For 6 crystals of space group P6_3/mmc, the minimum direct gap, mean nearest-neighbour distance and density given here were obtained from LDA calculations carried out with ABINIT 10.8.3.

| crystal | minimum direct gap (eV) | mean nearest-neighbour distance (Å) | density (g/cm³) |
|---|---|---|---|
| InAgO2 | 1.18 | 2.064 | 7.50 |
| K2Te | 1.50 | 3.403 | 3.35 |
| K2Se | 1.74 | 3.212 | 3.05 |
| WS2 | 1.88 | 2.386 | 8.01 |
| BaO | 2.04 | 2.579 | 5.38 |
| K2S | 2.27 | 3.103 | 2.37 |

Of all the crystals in the table, WS2 shows the highest density (8.01 g/cm³) and K2S the lowest (2.37 g/cm³). There is a general tendency for the density to be lower in crystals whose mean nearest-neighbour distance is larger.

The tendency does not hold for every pair. K2Te has the larger mean nearest-neighbour distance (3.403 Å against 3.103 Å for K2S), yet its density of 3.35 g/cm³ is higher than that of K2S, at 2.37 g/cm³. The 3 crystals that contain potassium have a mean density of 2.92 g/cm³, while the remaining ones average 6.96 g/cm³. The density increases step by step along the series K2S 2.37 g/cm³, K2Se 3.05 g/cm³, K2Te 3.35 g/cm³.